**Table of band gap, density and lattice parameter a for crystals of space group R3m that contain selenium**

The table below lists 18 crystals of space group R3m that contain selenium with their band gap, density and lattice parameter a, all calculated with PBE+D4 in CP2K.

```
crystal       band gap (eV)  density (g/cm³)   a (Å)
MgZnSe2                1.54            4.156  4.1177
Al2SeS                 1.12            3.016  3.6375
GaSe                   0.70            5.083  3.7751
ZnCdSe2                0.66            5.394  4.1655
Cd5Se2S3               0.64            5.071  4.2265
InSbSe3                0.35            6.077  4.0252
Al4TeSeS2              0.32            3.268  3.7252
Ga4TeSeS2              0.31            4.761  3.7684
GaInSe2                0.31            5.297  3.9007
GaInTeSe               0.27            5.502  4.0617
InSe                   0.27            5.476  4.0434
In4TeSeS2              0.20            5.216  4.0426
Bi2Sb2Te3Se3           0.20            7.064  4.2283
Sb2Te2Se               0.16            6.405  4.2228
GaSbTeSe2              0.00            6.258  3.9518
BiSe3                  0.00            7.332  3.9442
GaTlTeSe               0.00            6.675  4.1050
BiSbSe3                0.00            6.894  4.1048
```

Crystals with a larger band gap mostly have a lower density, although this is a tendency rather than a strict rule. An exception appears with InSbSe3 and In4TeSeS2. The density of InSbSe3 is higher (6.077 g/cm³, against 5.216 g/cm³ for In4TeSeS2), even though InSbSe3 has the larger band gap (0.35 eV, against 0.20 eV). Averaged over the 3 crystals that contain bismuth, the band gap is 0.07 eV, compared with 0.46 eV for the remaining crystals. The series Al4TeSeS2 0.32 eV, Ga4TeSeS2 0.31 eV, In4TeSeS2 0.20 eV changes only one element, taken from successive rows of one group. The band gap drops at every step.